**Reading a table of crystals of space group P4_2/mnm: maximum zone-centre phonon frequency without LO shift and lattice parameter a**

The maximum zone-centre phonon frequency without LO shift and lattice parameter a of 6 crystals of space group P4_2/mnm appear in the table that follows. They come from calculations with LDA, carried out in Quantum ESPRESSO.

```
crystal  max. phonon at Γ, no LO shift (cm⁻¹)  a (Å)
CdO                                       504   6.01
Ge                                        294   5.52
ZnO                                       599   5.44
HfO2                                      819   4.75
TiO2                                      822   4.55
BeO                                       997   4.55
```

The lattice parameter a and the maximum zone-centre phonon frequency without LO shift broadly move in opposite directions: the crystals with a larger lattice parameter a are, for the most part, those with a lower maximum zone-centre phonon frequency without LO shift. Compare CdO with Ge: CdO has the larger lattice parameter a, 6.01 Å as against 5.52 Å, and yet its maximum zone-centre phonon frequency without LO shift (504 cm⁻¹) is higher than that of Ge (294 cm⁻¹).